### Exercise: mean nearest-neighbour distance, transverse speed of sound, formation energy and Young's modulus across crystals that contain nitrogen

The table below lists the calculated mean nearest-neighbour distance, transverse speed of sound, formation energy and Young's modulus of 8 crystals that contain nitrogen, obtained with PET-OMAD-S in UPET.

| crystal | structure | mean nearest-neighbour distance (Å) | transverse speed of sound (km/s) | formation energy (eV/atom) | Young's modulus (GPa) |
|---|---|---|---|---|---|
| Nb2WCN2 | P3m1 | 2.187 | 4.352 | -0.90 | 502 |
| Ta2NbN3 | R32 | 2.211 | 3.906 | -1.36 | 488 |
| Hf4CN3 | C2/m | 2.247 | 3.464 | -1.76 | 408 |
| Ti2WMoCN | Pmm2 | 2.037 | 3.145 | -0.71 | 237 |
| Ge3N4 | P6_3/m | 1.836 | 3.862 | -0.20 | 208 |
| ScGa5N6 | Cm | 1.954 | 3.767 | -0.77 | 206 |
| Sc4AlGa3N8 | Pm | 1.969 | 3.148 | -1.26 | 118 |
| Ta2Zn3CdN6 | C2 | 1.991 | 1.708 | -0.43 | 70 |

At the top of the range stands Nb2WCN2, with a transverse speed of sound of 4.352 km/s. At the bottom stands Ta2Zn3CdN6, with 1.708 km/s. Transverse speed of sound and Young's modulus tend to move together here, a higher transverse speed of sound mostly coming with a higher Young's modulus.

Against the tendency, Ge3N4 combines a higher transverse speed of sound than Hf4CN3 (3.862 km/s against 3.464 km/s) with a Young's modulus that is lower (208 GPa against 408 GPa). We find a further exception in ScGa5N6 and Ti2WMoCN. Although ScGa5N6 has the higher transverse speed of sound of the two, 3.767 km/s compared with 3.145 km/s, its Young's modulus (206 GPa) is lower than that of Ti2WMoCN (237 GPa).